Computed values of density and volume per atom for crystals that contain tantalum

The density and volume per atom of 19 crystals that contain tantalum were obtained from MACE-MPA-0 calculations run in MACE, and the results are tabulated here. The mean atomic mass in the table was not a result of the calculations but followed from the formula.

| crystal | structure | density (g/cm³) | mean atomic mass (u) | volume per atom (Å³) |
|---|---|---|---|---|
| Ta2W | P4/mmm | 17.25 | 181.9 | 17.5 |
| TaSn | P6_3mc | 10.23 | 149.8 | 24.3 |
| Ta4BC | I422 | 15.46 | 124.4 | 13.4 |
| Ta2Se5 | Pmm2 | 6.79 | 108.1 | 26.4 |
| TaWN2 | Cm | 13.62 | 98.2 | 12.0 |
| TaCrCo | P3m1 | 11.85 | 97.3 | 13.6 |
| Ta2CN | Pmmm | 14.55 | 97.0 | 11.1 |
| TaVCo4 | F-43m | 10.53 | 77.9 | 12.3 |
| Ta2Ru2CN3 | P3m1 | 11.26 | 77.3 | 11.4 |
| TiTaVC | R3m | 8.70 | 72.9 | 13.9 |
| HfTa3O8 | I4/mmm | 11.14 | 70.8 | 10.6 |
| Ta3NbS10 | Pmm2 | 4.56 | 68.3 | 24.9 |
| TaMo3N4 | P-3m1 | 10.68 | 65.6 | 10.2 |
| Lu2ScTaO7 | Ama2 | 8.34 | 62.5 | 12.5 |
| TaNbVC3 | P3m1 | 9.41 | 60.1 | 10.6 |
| RbKTa2O6 | Amm2 | 7.22 | 58.2 | 13.4 |
| TaNbAl6 | Cmmm | 5.90 | 54.5 | 15.3 |
| TiTaAl6 | C2/m | 5.27 | 48.8 | 15.4 |
| TaCr5N6 | P-6m2 | 8.32 | 43.7 | 8.7 |

The density tended to follow the mean atomic mass. Crystals whose mean atomic mass was higher generally showed a higher density. Ta2Se5 and TaMo3N4 went against this. With a mean atomic mass of 108.1 u, Ta2Se5 exceeded TaMo3N4, at 65.6 u, yet the density of Ta2Se5 was 6.79 g/cm³ and thus lower than the 10.68 g/cm³ of TaMo3N4. The atoms of Ta2Se5 were heavier than those of TaMo3N4, yet Ta2Se5 was the less dense crystal. The reason was its larger volume per atom, 26.4 Å³ compared with 10.2 Å³. Averaged over the 3 crystals that contain niobium, the density was 6.62 g/cm³. For the rest it was 10.70 g/cm³. The calculated density was highest for Ta2W (17.25 g/cm³) and lowest for Ta3NbS10 (4.56 g/cm³).